Survey of maximum zone-centre phonon frequency without LO shift, volume per atom and density across crystals that contain iron

The table lists 8 crystals that contain iron with their maximum zone-centre phonon frequency without LO shift, volume per atom and density. All values were calculated with PBEsol in GPAW.

```
crystal	max. phonon at Γ, no LO shift (cm⁻¹)	volume per atom (Å³)	density (g/cm³)
Mg3FeF8 (Cmmm)	503.92	11.29	3.4
FeS2 (Pa-3)	442.49	12.69	5.2
AlFe (CsCl type)	358.52	11.64	5.9
Fe4Si3Ge (R3)	463.16	11.14	7.1
FeNi (CsCl type)	219.76	11.14	8.5
FeNiTe2 (P-3m1)	232.81	17.09	9.0
InFeCo2 (Heusler)	247.62	12.77	9.4
FePd (NiAs type)	248.77	13.34	10.1
```

Of all entries, Mg3FeF8 has the highest maximum zone-centre phonon frequency without LO shift (503.92 cm⁻¹). At the other end stands FeNi, with 219.76 cm⁻¹. The maximum zone-centre phonon frequency without LO shift and the density tend to move in opposite directions. Where the maximum zone-centre phonon frequency without LO shift is higher, the density is mostly lower. FePd is an exception. Its maximum zone-centre phonon frequency without LO shift is higher than that of FeNi (248.77 cm⁻¹ against 219.76 cm⁻¹). Yet its density, 10.1 g/cm³, is higher than that of FeNi, 8.5 g/cm³.